Summary of volume per atom, formation energy, minimum direct gap and effective electron mass for crystals that contain boron

This memo reports the volume per atom, formation energy, minimum direct gap and effective electron mass of 8 crystals that contain boron. All values were calculated with PBE using VASP.

| crystal | structure | volume per atom (Å³) | formation energy (eV/atom) | minimum direct gap (eV) | electron mass (mₑ) |
|---|---|---|---|---|---|
| BP | R-3m | 11.80 | −0.325 | 2.43 | 0.4 |
| AlIn2BN4 | Pm | 12.08 | −0.161 | 0.77 | 0.1 |
| LaGa2BO6 | R32 | 11.17 | −2.018 | 1.45 | 0.4 |
| Al3B3Bi2SbAs3 | Cm | 22.07 | 0.131 | 0.43 | 0.1 |
| Al3BN4 | P3m1 | 9.53 | −1.120 | 4.20 | 0.4 |
| B4Sb3As | P-4m2 | 17.27 | 0.319 | 0.68 | 0.3 |
| Al5In2BN8 | P3m1 | 11.35 | −0.761 | 0.91 | 0.3 |
| ScBN2 | Pna2_1 | 9.31 | −1.132 | 1.89 | 1.0 |

The largest volume per atom in the table belongs to Al3B3Bi2SbAs3 (22.07 Å³). The smallest belongs to ScBN2 (9.31 Å³). In general, crystals with a higher formation energy also have a larger volume per atom, although the relation is not strict. The tendency is not followed by Al3BN4 and LaGa2BO6. Here Al3BN4 has the higher formation energy, −1.120 eV/atom compared with −2.018 eV/atom, while its volume per atom of 9.53 Å³ is smaller than the value of 11.17 Å³ for LaGa2BO6. Averaged over the 4 crystals that contain nitrogen, the volume per atom is 10.57 Å³. For the others, the average is 15.58 Å³.